## Calculated change in volume per atom and distance to the site's neighbours for a set of point defects in crystals that contain sulfur

Here we give the change in volume per atom and distance to the site's neighbours for 13 point defects in crystals that contain sulfur. These are calculated values, obtained with r2SCAN+rVV10 in VASP 6.6.1.

| crystal | crystal structure | defect | change in volume (%) | mean distance to neighbours (Å) |
|---|---|---|---|---|
| ZrS2 | CdI2 type | Ag-doped, cell of 27 atoms | -1.262 | 2.5629 |
| MoTeS | P-6m2 | As-doped, cell of 24 atoms | -0.323 | 2.5634 |
| PtS2 | CdI2 type | 8.33% Sb | -2.504 | 2.6115 |
| Ge2Sn2Se3S | Pm | 8.33% As | -1.566 | 2.6378 |
| W2Te2SeS | P3m1 | Br-doped, cell of 24 atoms | 1.204 | 2.6566 |
| SnSeS | P3m1 | Bi-doped, cell of 24 atoms | 1.359 | 2.7301 |
| Ge4Se3S | Pm | In-doped, cell of 32 atoms | -0.256 | 2.7847 |
| TiSnSeS3 | P3m1 | Te-doped, cell of 24 atoms | 1.872 | 2.8026 |
| Ge2SeS | Pmn2_1 | 25% Cl | -0.256 | 2.8121 |
| W4Te3Se2S3 | Pm | 25% Sb | 2.703 | 2.8327 |
| GeSnTeS | R3m | In-doped, cell of 28 atoms | 0.507 | 2.9368 |
| GeSb2Te2S2 | R3m | Sn-doped, cell of 28 atoms | 1.952 | 2.9987 |
| SnPS3 | R-3 | Tl-doped, cell of 30 atoms | -0.146 | 3.2939 |

Crystals with a larger distance to the site's neighbours tend to have a larger change in volume per atom as well, though not without exceptions. Tl-doped SnPS3 goes against the trend when set beside Te-doped TiSnSeS3. Its distance to the site's neighbours is larger, 3.2939 Å against 2.8026 Å, while its change in volume per atom is smaller, -0.146 % against 1.872 %.